**Computed density, Young's modulus, volume per atom and elastic constant C44 for crystals that contain aluminium**

Here we collect the density, Young's modulus, volume per atom and elastic constant C44 of 10 crystals that contain aluminium. Every value was calculated with PET-OMat-S, using UPET.

```
crystal       structure  density (g/cm³)  Young's modulus (GPa)  volume per atom (Å³)  C44 (GPa)
Al2Ni7Sn2         P-6m2             7.83                    113                  13.5      21.16
Mg3Al        Cu3Au type             1.97                     50                  21.0      23.26
LaZn2AlAs        P4/nmm             5.95                     61                  20.7      27.50
Al5Sb3AsP           R3m             3.75                     80                  26.9      28.06
Al3CuAs2S2        P-4m2             3.54                     96                  21.0      48.50
Y2AlInN4          P-4m2             5.12                    121                  15.2      53.76
Al2Ga2InP5        I-4m2             3.51                    110                  21.9      56.01
Ti2NbAl12Mo      P4/mmm             4.03                    200                  15.7      90.95
V2AlFe3          P4/mmm             6.97                    237                  11.8      98.54
HfNbAlN3           P3m1             8.96                    334                  10.5     153.39
```

A higher elastic constant C44 mostly goes with a higher Young's modulus here, although the trend is not strict. Al5Sb3AsP goes against this: its elastic constant C44 is higher than that of Al2Ni7Sn2 (28.06 GPa against 21.16 GPa), yet its Young's modulus is lower (80 GPa against 113 GPa). The Young's modulus ranges from 50 GPa for Mg3Al up to 334 GPa for HfNbAlN3. These results do not show whether each crystal can be made. Some of them exist only on paper so far.